Listed are 11 films that contain gallium. For each, band gap, electron affinity and ionisation energy were calculated with LDA, using CP2K. Structure relaxation was carried out with r2SCAN prior to the calculations reported here.

```
crystal             crystal structure    film  band gap (eV)  electron affinity (eV)  ionisation energy (eV)
GaInF6(11-20)                     R-3   7.8 Å           3.24                    6.77                    10.0
GaAgO2(11-20)                    R-3m   9.0 Å           0.64                    5.03                     5.7
Al2Ga3As5(100)                  I-4m2   6.0 Å           0.28                    4.94                     5.2
GaTlTe2(100)                   I4/mcm  12.5 Å           0.61                    4.88                     5.5
Al2GaInSb4(010)                    Cm  11.0 Å           0.60                    4.26                     4.9
GaInSb2(11-20)                    R3m   8.9 Å           0.61                    4.13                     4.7
GaB2N3(100)                      Imm2   8.2 Å           2.06                    4.08                     6.1
ScGa3C3(11-20)                  P-6m2   8.6 Å           0.25                    3.90                     4.1
Ga3In2SbAs4(11-20)                R3m   4.2 Å           1.39                    3.83                     5.2
AlGa3P2N2(010)                     Cm   3.5 Å           2.45                    3.50                     6.0
Al2GaB3N6(10-10)                 P31m   4.3 Å           1.80                    3.42                     5.2
```

Band gap and ionisation energy tend to rise together across the table. One exception: band gap is 0.61 eV for GaInSb2(11-20) and 0.28 eV for Al2Ga3As5(100), while ionisation energy is 4.7 eV for GaInSb2(11-20) and 5.2 eV for Al2Ga3As5(100), so the ionisation energy of GaInSb2(11-20) is lower despite its larger band gap. Band gap ranges from 0.25 eV for ScGa3C3(11-20) to 3.24 eV for GaInF6(11-20).